**Tantalum vacancies and their defect formation energy, outward shift of the neighbours and maximum shift of a host atom**

The table below lists defect formation energy, outward shift of the neighbours and maximum shift of a host atom for 10 tantalum vacancies, all calculated with PET-OMat-S in UPET.

| crystal | crystal structure | defect | defect formation energy (eV) | mean outward shift of neighbours (Å) | max. shift of a host atom (Å) |
|---|---|---|---|---|---|
| HfTaSi2 | R-3m | Ta vacancy, cell of 27 atoms | 1.5 | −0.27 | 0.27 |
| NaLiTa2O6 | R3 | Ta vacancy (site 1 of 2), cell of 39 atoms | 17.0 | −0.20 | 0.80 |
| Ta3Nb | Fm-3m | Ta vacancy (next to 4 Nb and 4 Ta), cell of 31 atoms | 2.5 | −0.13 | 0.16 |
| HfTiTa2Si8 | Pm | Ta vacancy (site 1 of 2), cell of 23 atoms | 1.9 | −0.09 | 0.13 |
| TaSi2 | P6_222 | Ta vacancy, cell of 26 atoms | 2.3 | −0.06 | 0.16 |
| TaCr2 | P6_3/mmc | Ta vacancy, cell of 35 atoms | 4.6 | −0.02 | 0.05 |
| ZrTa2C3 | Pmmn | Ta vacancy (site 1 of 2), cell of 23 atoms | 5.3 | 0.08 | 0.10 |
| HfTaC2 | R-3m | Ta vacancy, cell of 27 atoms | 5.7 | 0.09 | 0.09 |
| Ta2F | Fmmm | Ta vacancy, cell of 35 atoms | 1.6 | 0.12 | 0.36 |
| LiTa2AgO6 | R3 | Ta vacancy (site 2 of 2), cell of 39 atoms | 13.0 | 0.18 | 1.22 |

Across these crystals, maximum shifts of a host atom and defect formation energies vary without evident connection. The maximum shift of a host atom ranges from 0.05 Å for the Ta vacancy in TaCr2 to 1.22 Å for the Ta vacancy in LiTa2AgO6.